Each of the 8 point defects in crystals that contain magnesium in the table was calculated with PBEsol in the unnamed code, and the columns give the maximum gap near the Fermi level, substitution energy and change in volume per atom that came out.

| crystal | crystal structure | defect | max. gap near the Fermi level (eV) | substitution energy (eV) | change in volume (%) |
|---|---|---|---|---|---|
| Mg3Zn2O5 | R-3m | Al-doped, cell of 40 atoms | 2.3 | -1.593 | 0.7 |
| MgZnGeSnO6 | R3 | Al-doped, cell of 40 atoms | 2.2 | -1.893 | -0.3 |
| Mg3ZnO4 | Pm-3m | Ga-doped, cell of 32 atoms | 1.8 | 4.173 | 2.1 |
| Mg5Zn2O7 | C2/m | Al-doped, cell of 42 atoms | 2.9 | -1.272 | 0.9 |
| MgGeN2 | R-3m | O-doped, cell of 28 atoms | 2.3 | -1.429 | 1.9 |
| MgSb2O6 | P4_2/mnm | Cl-doped, cell of 36 atoms | 0.8 | 3.728 | 4.9 |
| MgAlInO4 | R3m | Ge-doped, cell of 28 atoms | 2.1 | 4.854 | 2.4 |
| MgZn3O4 | Cm | F-doped, −2.4% biaxial strain in the (11-20) plane, cell of 32 atoms | 0.9 | 0.337 | 1.4 |

The highest substitution energy belongs to Ge-doped MgAlInO4 (4.854 eV), the lowest substitution energy to Al-doped MgZnGeSnO6 (-1.893 eV). There is a tendency in the table: a larger change in volume per atom mostly comes with a higher substitution energy. The tendency does not hold for O-doped MgGeN2 and Al-doped Mg5Zn2O7. The change in volume per atom of O-doped MgGeN2 is larger, 1.9 % compared with 0.9 %, but its substitution energy, -1.429 eV, is lower than that of Al-doped Mg5Zn2O7, -1.272 eV. These are neutral defects. Their energies are taken relative to the pure elements, with which atoms are exchanged.